Below are 10 films with (001) faces, each with its surface energy and density of states near the Fermi level as calculated with PBEsol in FLEUR MaX-R8.1.

| crystal | crystal structure | film | surface energy (J/m²) | DOS within 0.2 eV of the Fermi level (states/eV per atom) |
|---|---|---|---|---|
| LaSb(001) | rock salt | 19.4 Å | 0.58 | 0.1 |
| ZrC(001) | rock salt | 18.7 Å | 1.81 | 0.1 |
| YBi(001) | rock salt | 9.4 Å | 0.59 | 0.1 |
| Al2Cu(001) | P2/m | 19.7 Å | 1.10 | 0.3 |
| Rh3Te4(001) | C2/m | 17.8 Å | 1.17 | 0.7 |
| AlW2(001) | Fmmm | 19.6 Å | 3.90 | 0.7 |
| Pt2Mo(001) | Immm | 16.5 Å | 2.70 | 0.8 |
| V(001) | bcc | 8.9 Å | 2.67 | 1.0 |
| Ni(001) | fcc | 5.2 Å | 2.67 | 1.6 |
| ZrAg(001) | P4/nmm | 6.5 Å | 2.63 | 2.1 |

Crystals with a higher surface energy mostly have a higher density of states near the Fermi level too. ZrAg(001) and AlW2(001) are one counterexample. The surface energy of AlW2(001) (3.90 J/m²) is higher than that of ZrAg(001) (2.63 J/m²), but the density of states near the Fermi level of AlW2(001) (0.7 states/eV per atom) is lower than that of ZrAg(001) (2.1 states/eV per atom). A further exception is ZrC(001) compared with Al2Cu(001). By surface energy, ZrC(001) comes out ahead with 1.81 J/m² against 1.10 J/m². Its density of states near the Fermi level is nonetheless lower, 0.1 states/eV per atom against 0.3 states/eV per atom. Same surface energy within a small margin, 2.67 J/m² for V(001) and 2.63 J/m² for ZrAg(001), but a clear gap in density of states near the Fermi level: 1.0 states/eV per atom and 2.1 states/eV per atom. The surface energy ranges from 0.58 J/m² for LaSb(001) up to 3.90 J/m² for AlW2(001).